The distance to the site's neighbours and maximum gap near the Fermi level in this table were calculated for 18 point defects in crystals that contain tellurium with r2SCAN. The calculations were run in the unnamed code.

```
crystal        crystal structure                             defect  mean distance to neighbours (Å)  max. gap near the Fermi level (eV)
WMoTe4                         –  Nb-doped, sheet, cell of 36 atoms                           2.7782                                 1.1
AlAgTe2                    I-42d         Pb-doped, cell of 32 atoms                           3.0976                                 1.2
Zn6TeSe3S2                    P2          P-doped, cell of 24 atoms                           2.3484                                 0.8
Bi2Sb2Te2SeS3                  –                    12.5% Si, sheet                           2.1595                                 0.7
BiSbTeSe2                      –  Hf-doped, sheet, cell of 35 atoms                           2.8067                                 0.9
Mg2Cd3Te3Se2                  Cm         Br-doped, cell of 30 atoms                           2.9061                                 1.5
Pb2TeSe                      P-1         Sb-doped, cell of 32 atoms                           3.1591                                 0.8
PbTe                   rock salt         Bi-doped, cell of 32 atoms                           3.2375                                 0.8
Bi3SbTe3Se3                    –  Br-doped, sheet, cell of 20 atoms                           3.0854                                 0.9
GeSb2Te4                       –  Mg-doped, sheet, cell of 28 atoms                           2.9836                                 0.7
Ga2TeSe2                  I4_1md         Sn-doped, cell of 40 atoms                           2.7885                                 1.0
Ga2Te5                      I4/m                           12.5% Zn                           2.6670                                 1.2
TlAgTe                      Pnma         Bi-doped, cell of 24 atoms                           2.9087                                 0.6
ZnTe                    wurtzite         Be-doped, cell of 36 atoms                           2.4943                                 1.9
GeTe                         R3m         Mg-doped, cell of 32 atoms                           3.0247                                 0.7
Mg2AlAgTe4                 I-42m         Sb-doped, cell of 40 atoms                           2.7632                                 1.6
MgCu2GeTe4                 I-42m                           12.5% As                           2.4288                                 0.3
Mg2Zn2Hg3Te7                  Cm                           7.14% Sb                           2.7121                                 0.7
```

In this table, the maximum gap near the Fermi level and the distance to the site's neighbours show no clear relation to each other. The maximum gap near the Fermi level is largest for Be-doped ZnTe and smallest for MgCu2GeTe4 with 12.5% As, with values of 1.9 eV and 0.3 eV.